## Crystals that contain oxygen: calculated effective hole mass, effective electron mass and band gap

Using PBE in SIESTA, we calculated the effective hole mass, effective electron mass and band gap of 7 crystals that contain oxygen, which the table below summarizes. Prior to these calculations, the structures were relaxed with PBEsol. No calculation enters the mean atomic mass, which is fixed by the chemical formula.

<table>
<tr><th>crystal</th><th>structure</th><th>hole mass (mₑ)</th><th>electron mass (mₑ)</th><th>mean atomic mass (u)</th><th>band gap (eV)</th></tr>
<tr><td>SiGeO4</td><td>C222_1</td><td>2.598</td><td>0.612</td><td>27.45</td><td>4.149</td></tr>
<tr><td>LaYTaNbO8</td><td>P2</td><td>1.855</td><td>2.165</td><td>52.47</td><td>3.478</td></tr>
<tr><td>SrZr2PbO6</td><td>Pmm2</td><td>0.850</td><td>0.657</td><td>57.33</td><td>3.387</td></tr>
<tr><td>LaAl2BO6</td><td>R32</td><td>1.605</td><td>0.453</td><td>29.97</td><td>2.886</td></tr>
<tr><td>MgCdSn2O6</td><td>R3</td><td>2.226</td><td>0.223</td><td>47.01</td><td>1.722</td></tr>
<tr><td>HfSnO3</td><td>I4/m</td><td>1.049</td><td>0.406</td><td>69.04</td><td>1.537</td></tr>
<tr><td>ZrSn2PbO8</td><td>Cmm2</td><td>1.705</td><td>0.257</td><td>55.32</td><td>0.970</td></tr>
</table>

A higher mean atomic mass is, in most cases, accompanied by a smaller effective hole mass. The trend does not hold for LaYTaNbO8 and LaAl2BO6. Although the mean atomic mass of LaYTaNbO8 is higher (52.47 u compared with 29.97 u), its effective hole mass is larger, at 1.855 mₑ against 1.605 mₑ. SiGeO4 has the largest effective hole mass in the table, and SrZr2PbO6 has the smallest effective hole mass.